The Young's modulus, longitudinal speed of sound and heat capacity at 300 K in this table come from PET-OMAD-S calculations in UPET and cover 14 crystals that contain osmium. I took the mean atomic mass straight from the formula, not from the calculations.

```
crystal            Young's modulus (GPa)  longitudinal speed of sound (km/s)  isobaric heat capacity at 300 K (J/(K·mol of atoms))  mean atomic mass (u)
ZrOs (CsCl type)                     244                                 4.9                                                 23.86                 140.7
OsAs2 (Pnnm)                         263                                 5.2                                                 23.36                 113.4
TiOs (CsCl type)                     306                                 5.3                                                 23.17                 119.0
Ti3Ru2Os (P-3m1)                     278                                 5.9                                                 23.11                  89.3
Ru3OsSi4 (Im-3m)                     306                                 6.4                                                 22.68                  75.7
LaOs2Si2 (I4/mmm)                    194                                 4.7                                                 22.64                 115.1
Al2RuOs (P4/mmm)                     271                                 5.8                                                 22.46                  86.3
Al4NiOs3 (Im-3m)                     283                                 5.6                                                 22.40                  92.2
Al2NiOs (P4/mmm)                     279                                 5.9                                                 22.38                  75.7
Al2CoOs (P4/mmm)                     300                                 6.0                                                 22.18                  75.8
OsAsS (P2_1/c)                       273                                 5.6                                                 22.09                  99.1
Al4Co3Os (Im-3m)                     306                                 6.6                                                 21.96                  59.4
Al8RuOs3 (Immm)                      285                                 6.1                                                 21.92                  74.0
OsS2 (Pnnm)                          285                                 5.9                                                 21.21                  84.8
```

As a rule, the higher the longitudinal speed of sound, the higher the Young's modulus, although the trend is not strict. One exception is Ti3Ru2Os: its longitudinal speed of sound is higher than that of TiOs (5.9 km/s against 5.3 km/s), yet its Young's modulus is lower (278 GPa against 306 GPa).